Calculations with PBEsol, performed in the unnamed code, provide the Young's modulus, minimum optical phonon frequency and elastic constant C12 of the 9 crystals that contain arsenic tabulated below.

```
crystal              Young's modulus (GPa)  min. optical phonon at Γ (cm⁻¹)  C12 (GPa)
LiPbAs (P4_2/mmc)                     23.0                          −137.91       24.6
AgSnAs (P4_2/mmc)                     23.3                           −52.86       34.3
AlIn2Sb2As (P3m1)                     60.1                            31.69       33.1
In6AsP5 (P3m1)                        81.0                            31.34       44.3
Al7Sb2As2P3 (R3m)                     95.5                            35.76       44.2
CuSiAsS (R3m)                        109.2                            70.68       64.1
MgZr2As3Cl (P4/mmm)                  113.9                            47.66       91.0
AlB2AsP2 (P3m1)                      132.7                            74.66       21.1
LaFe2As2 (I4/mmm)                    160.4                           124.22       87.5
```

The Young's modulus and the minimum optical phonon frequency show a broad tendency to go together. Crystals with a higher Young's modulus mostly also have a higher minimum optical phonon frequency. A counterexample is provided by In6AsP5 and AlIn2Sb2As. The former has the higher Young's modulus, 81.0 GPa as opposed to 60.1 GPa, but the lower minimum optical phonon frequency, 31.34 cm⁻¹ as opposed to 31.69 cm⁻¹. Among the entries, LaFe2As2 has the highest minimum optical phonon frequency, at 124.22 cm⁻¹, and LiPbAs has the lowest minimum optical phonon frequency, at −137.91 cm⁻¹.

By convention, imaginary phonon frequencies appear in the table with a negative sign. A structure exhibiting one or more of them is not stable in its present form.